Calculated entropy at 298 K and Debye temperature for crystals that contain sulfur

Below are 14 crystals that contain sulfur. For each, the table gives entropy at 298 K and Debye temperature as calculated with PBEsol in VASP.

| crystal | structure | entropy at 298 K (J/(K·mol of atoms)) | elastic Debye temperature (K) |
|---|---|---|---|
| ZrSO | P2_13 | 21.39 | 442.64 |
| Be3HgS4 | P-43m | 22.10 | 390.61 |
| RhS2 | Pa-3 | 27.06 | 418.07 |
| CuS2 | Pa-3 | 29.52 | 398.55 |
| SrCa3S4 | Pm-3m | 29.79 | 419.72 |
| K4Li4SeS3 | I4mm | 30.28 | 334.49 |
| AlAgS2 | I-42d | 31.18 | 281.43 |
| Na3Lu2YS6 | C2/m | 31.34 | 323.61 |
| Na3ScIn2S6 | C2/m | 31.45 | 352.16 |
| La3YS4 | Pm-3m | 32.60 | 327.18 |
| Na4SeS | P4/mmm | 34.33 | 307.98 |
| BaCuSF | P4/nmm | 35.19 | 300.70 |
| La3PbS4 | Pm-3m | 36.97 | 275.01 |
| Zn2HgSe2S | I-4m2 | 38.69 | 227.57 |

Entropy at 298 K and Debye temperature tend to move in opposite directions. Where the entropy at 298 K is higher, the Debye temperature is mostly lower. Compare SrCa3S4 with Be3HgS4. SrCa3S4 has the higher entropy at 298 K (29.79 J/(K·mol of atoms) against 22.10 J/(K·mol of atoms)), but its Debye temperature is higher (419.72 K against 390.61 K). Debye temperature ranges from 227.57 K for Zn2HgSe2S to 442.64 K for ZrSO. The mean Debye temperature is 290.01 K over the 3 crystals that contain selenium. Over the others it is 357.24 K.

Makeability is not shown here. Some entries are crystals that exist only on paper.